## Computed lattice parameter a, static permittivity and effective electron mass, crystals of space group P3m1 that contain phosphorus

This table holds lattice parameter a, static permittivity and effective electron mass of 7 crystals of space group P3m1 that contain phosphorus, each computed with PBE using Quantum ESPRESSO 7.5.

| crystal | a (Å) | static relative permittivity | electron mass (mₑ) |
|---|---|---|---|
| Mg2PBr | 3.9877 | 13.3 | 0.2 |
| Mg2PCl | 3.9523 | 14.3 | 0.3 |
| Al3AsP2 | 3.9457 | 10.8 | 0.3 |
| B3SbAsP | 3.4585 | 10.6 | 0.3 |
| Mg2PI | 4.0574 | 13.7 | 0.3 |
| GaAlP2 | 3.8816 | 11.6 | 0.4 |
| AlGa2P3 | 3.8950 | 12.0 | 0.4 |

Of all entries, Mg2PCl has the highest static permittivity at 14.3, while B3SbAsP has the lowest at 10.6. As a rule, though not without exceptions, a crystal with a higher static permittivity also has a larger lattice parameter a.

Not every pair follows this. For Mg2PCl the static permittivity is 14.3, for Mg2PBr it is 13.3, yet the lattice parameter a of Mg2PCl, at 3.9523 Å, is smaller than the 3.9877 Å of Mg2PBr. Averaged over the 3 crystals that contain magnesium, the static permittivity is 13.8, against 11.2 for the remaining ones. Along Mg2PCl 14.3, Mg2PBr 13.3, Mg2PI 13.7, one element moves down its group, but the static permittivity neither rises nor falls all the way.